These 10 point defects in crystals that contain silicon are listed with their maximum gap near the Fermi level and defect formation energy, which we calculated with r2SCAN in VASP.

```json
[
  {"crystal": "K6Si2O7", "crystal structure": "P2_1/c", "defect": "K vacancy (site 2 of 3), cell of 29 atoms", "max. gap near the Fermi level (eV)": 4.272, "defect formation energy (eV)": 3.61},
  {"crystal": "SiS2", "crystal structure": "I-42d", "defect": "S vacancy, cell of 23 atoms", "max. gap near the Fermi level (eV)": 3.112, "defect formation energy (eV)": 2.55},
  {"crystal": "HfTiSi2O8", "crystal structure": "P3", "defect": "Si vacancy (site 2 of 2), cell of 35 atoms", "max. gap near the Fermi level (eV)": 2.762, "defect formation energy (eV)": 14.37},
  {"crystal": "SiGe2SnO8", "crystal structure": "P2", "defect": "O vacancy (next to 1 Ge, 1 Si and 1 Sn), cell of 23 atoms", "max. gap near the Fermi level (eV)": 2.412, "defect formation energy (eV)": 4.45},
  {"crystal": "SiGe3Sn2N8", "crystal structure": "R3m", "defect": "H interstitial, cell of 29 atoms", "max. gap near the Fermi level (eV)": 1.901, "defect formation energy (eV)": 1.72},
  {"crystal": "Hf2Si3C5", "crystal structure": "P3m1", "defect": "Si-on-C antisite (site 4 of 5), cell of 30 atoms", "max. gap near the Fermi level (eV)": 1.059, "defect formation energy (eV)": 2.02},
  {"crystal": "Si4SnC5", "crystal structure": "I-4m2", "defect": "C vacancy (site 3 of 3), cell of 49 atoms", "max. gap near the Fermi level (eV)": 0.898, "defect formation energy (eV)": 1.90},
  {"crystal": "Si3As4", "crystal structure": "P-43m", "defect": "Si vacancy, cell of 27 atoms", "max. gap near the Fermi level (eV)": 0.736, "defect formation energy (eV)": 1.01},
  {"crystal": "Si7Ge8Sn", "crystal structure": "F-43m", "defect": "Sn-on-Ge antisite (next to 3 Si and 1 Sn), cell of 32 atoms", "max. gap near the Fermi level (eV)": 0.446, "defect formation energy (eV)": 0.70},
  {"crystal": "Si3Sn", "crystal structure": "Cmcm", "defect": "F interstitial, cell of 33 atoms", "max. gap near the Fermi level (eV)": 0.282, "defect formation energy (eV)": -1.96}
]
```

Sort by maximum gap near the Fermi level and the defect formation energy mostly climbs along, though a few crystals step out of line. The K vacancy in K6Si2O7 breaks this: its maximum gap near the Fermi level is larger than that of the Si vacancy in HfTiSi2O8, 4.272 eV against 2.762 eV, yet its defect formation energy is lower, 3.61 eV against 14.37 eV. A further case that does not fit is the S vacancy in SiS2 against the O vacancy in SiGe2SnO8. Here the S vacancy in SiS2 has the larger maximum gap near the Fermi level, 3.112 eV to 2.412 eV, but its defect formation energy is lower, 2.55 eV to 4.45 eV. Each defect is neutral, and the energies count atoms as exchanged with the pure elements.